Each row gives the calculated birefringence and mean nearest-neighbour distance for one of 16 crystals that contain tin. The calculations used r2SCAN, run in the unnamed plane-wave code. Whether each of these crystals can be synthesised is not established by such calculations. Some of them exist only on paper.

```
crystal             structure  birefringence, extraordinary less ordinary index  mean nearest-neighbour distance (Å)
LiGaSnS4                  I-4                                             0.089                               2.3249
Mg2SiSnN4                 I-4                                             0.083                               1.8822
SiGeSn2O8               I-4m2                                             0.056                               1.7513
MgZn3SiSnO8               R3m                                             0.019                               1.8733
SnO2                   P6_222                                             0.017                               1.9250
Si4SnC5                   I-4                                             0.012                               1.9127
Hf3SnO8                 P-43m                                             0.000                               2.0574
Zn4SiSnO8               F-43m                                             0.000                               1.8763
Cs2SnF6                 Fm-3m                                             0.000                               2.2593
SnPbO3       cubic perovskite                                             0.000                               2.2066
Ba2TiSnO6               Fm-3m                                             0.000                               2.1707
SnF3                    Fm-3m                                             0.000                               2.0279
Sr2HfSnO6               Fm-3m                                             0.000                               2.2081
Mg3ZnSiSnO8               R3m                                            -0.028                               1.8679
Mg2GeSnO6                  R3                                            -0.092                               1.9473
ZrSnO3                    R3m                                            -0.107                               2.0610
```

The birefringence ranges from -0.107 for ZrSnO3 to 0.089 for LiGaSnS4. The mean nearest-neighbour distance and the birefringence show no evident connection here.